For 7 crystals of two elements, density and elastic constant C44 were calculated with PET-OMAD-S in UPET and are tabulated below. The column of mean atomic mass needs no calculation, since the formula fixes it.

| crystal | structure | mean atomic mass (u) | density (g/cm³) | C44 (GPa) |
|---|---|---|---|---|
| SrSi2 | P4_132 | 47.9 | 3.49 | 42.48 |
| BaTe | rock salt | 132.5 | 5.25 | 9.27 |
| MgNb3 | Pm-3n | 75.8 | 7.09 | 11.76 |
| Zr3Hf | Cu3Au type | 113.0 | 8.52 | 38.53 |
| NiGe | CsCl type | 65.7 | 8.62 | 1.11 |
| GaAg | CsCl type | 88.8 | 8.77 | 3.73 |
| Li2Pb5 | P4/mbm | 150.0 | 9.33 | 7.35 |

The elastic constant C44 spans from 1.11 GPa for NiGe to 42.48 GPa for SrSi2. A higher elastic constant C44 mostly goes with a lower density. Compared with BaTe, Zr3Hf has a higher elastic constant C44 (38.53 GPa, 9.27 GPa) and still a higher density (8.52 g/cm³, 5.25 g/cm³).